Using Quantum ESPRESSO and PBEsol, I worked out the lattice parameter a and density of 6 crystals of space group I4/mcm that contain iron. The results are gathered in the table. The mean atomic mass is not a result of the calculations. I read it off the formula.

```
crystal   mean atomic mass (u)   a (Å)  density (g/cm³)
CaFeF4                    28.7  5.3315              3.8
Sc2Fe                     48.6  6.1745              4.5
Ti2Fe                     50.5  5.7381              5.8
Zr2Fe                     79.4  6.1769              7.3
MnFe4B2P                  41.4  5.4153              7.4
Fe2B                      40.8  4.9877              7.8
```

The mean atomic mass and the lattice parameter a largely move in step: the higher the one, the larger the other, as a rule. The rule does not hold for Ti2Fe compared with Sc2Fe. Its mean atomic mass is higher (50.5 u versus 48.6 u), but its lattice parameter a is smaller (5.7381 Å versus 6.1745 Å).